Calculated with r2SCAN+D3(BJ) in the unnamed plane-wave code, the Young's modulus, Poisson's ratio, volume per atom and bulk modulus of 14 crystals of two elements are collected in the table below.

| crystal | Young's modulus (GPa) | Poisson's ratio | volume per atom (Å³) | bulk modulus (GPa) |
|---|---|---|---|---|
| ZnI2 (P4_2/nmc) | 22 | 0.27 | 36.111 | 16 |
| Te5Se (C2) | 35 | 0.23 | 33.113 | 22 |
| Se2C (rutile) | 6 | 0.32 | 30.748 | 5 |
| Bi2Se3 (R3m) | 46 | 0.27 | 29.301 | 33 |
| TeSe5 (C2) | 27 | 0.27 | 28.265 | 19 |
| ZrSe2 (I4_1/amd) | 83 | 0.23 | 26.234 | 51 |
| SnS2 (P4_2/nmc) | 37 | 0.28 | 25.885 | 28 |
| ZrSe2 (Pca2_1) | 97 | 0.30 | 22.955 | 81 |
| GeS2 (P4_2/nmc) | 48 | 0.26 | 22.175 | 34 |
| PdSe2 (CdI2 type) | 64 | 0.33 | 19.749 | 62 |
| PtS2 (CdI2 type) | 88 | 0.21 | 18.532 | 51 |
| ZnS (P6_222) | 116 | 0.29 | 17.452 | 90 |
| TaAs (I4_1md) | 282 | 0.26 | 17.095 | 194 |
| Y2O3 (Ia-3) | 174 | 0.31 | 14.817 | 152 |

By and large, bulk modulus decreases as volume per atom increases across these crystals. One exception: ZrSe2 (Pca2_1) has the larger volume per atom (22.955 Å³ against 18.532 Å³ for PtS2), yet its bulk modulus (81 GPa) is higher than that of PtS2 (51 GPa). At the top of the volume per atom range sits ZnI2 with 36.111 Å³. At the bottom is Y2O3 with 14.817 Å³.